Calculated ionisation energy, minimum direct gap and electron affinity of films with (001) faces that contain oxygen

For each of 14 films with (001) faces that contain oxygen, the table gives the ionisation energy, minimum direct gap and electron affinity as calculated with PBE in SIESTA 5.4.2.

<table>
<tr><th>crystal</th><th>crystal structure</th><th>film</th><th>ionisation energy (eV)</th><th>minimum direct gap (eV)</th><th>electron affinity (eV)</th></tr>
<tr><td>HfSiO4(001)</td><td>P2_1/c</td><td>10.0 Å</td><td>5.713</td><td>3.37</td><td>2.345</td></tr>
<tr><td>SiO2(001)</td><td>rutile</td><td>12.1 Å</td><td>6.651</td><td>2.24</td><td>4.409</td></tr>
<tr><td>HfTiO4(001)</td><td>P2/c</td><td>10.2 Å</td><td>5.843</td><td>2.16</td><td>3.687</td></tr>
<tr><td>AlPO4(001)</td><td>P2_1</td><td>9.0 Å</td><td>7.726</td><td>3.87</td><td>3.958</td></tr>
<tr><td>Al2O3(001)</td><td>C2/m</td><td>16.5 Å</td><td>6.613</td><td>2.78</td><td>3.834</td></tr>
<tr><td>YNbO4(001)</td><td>P2/c</td><td>10.6 Å</td><td>7.018</td><td>3.46</td><td>3.633</td></tr>
<tr><td>LaNbO4(001)</td><td>I4_1/a</td><td>5.9 Å</td><td>6.630</td><td>4.16</td><td>2.527</td></tr>
<tr><td>CaWO4(001)</td><td>I4_1/a</td><td>11.5 Å</td><td>7.301</td><td>3.87</td><td>3.428</td></tr>
<tr><td>BaWO4(001)</td><td>I4_1/a</td><td>12.9 Å</td><td>6.549</td><td>4.41</td><td>2.139</td></tr>
<tr><td>MgZnO2(001)</td><td>I4_1/amd</td><td>8.6 Å</td><td>4.560</td><td>2.69</td><td>3.050</td></tr>
<tr><td>SiGeO4(001)</td><td>P2_1</td><td>21.4 Å</td><td>7.959</td><td>2.55</td><td>5.420</td></tr>
<tr><td>HfO2(001)</td><td>–</td><td>13 Å, O at the surface</td><td>5.670</td><td>3.59</td><td>2.230</td></tr>
<tr><td>ZrHfO4(001)</td><td>P2_1</td><td>5.3 Å</td><td>4.490</td><td>3.47</td><td>1.177</td></tr>
<tr><td>YTaO4(001)</td><td>P2_1/c</td><td>3.8 Å</td><td>5.918</td><td>3.90</td><td>2.014</td></tr>
</table>

- The values of electron affinity span the interval between ZrHfO4(001), with 1.177 eV, and SiGeO4(001), with 5.420 eV.
- Where the electron affinity is larger, the ionisation energy is generally higher too.
- Compare HfTiO4(001) with LaNbO4(001): the electron affinity is 3.687 eV for HfTiO4(001) and 2.527 eV for LaNbO4(001), so larger for HfTiO4(001), whereas the ionisation energy of HfTiO4(001), 5.843 eV, is lower than that of LaNbO4(001), 6.630 eV.
- For the 3 crystals that contain silicon, the electron affinity averages 4.058 eV. The remaining entries average 2.880 eV.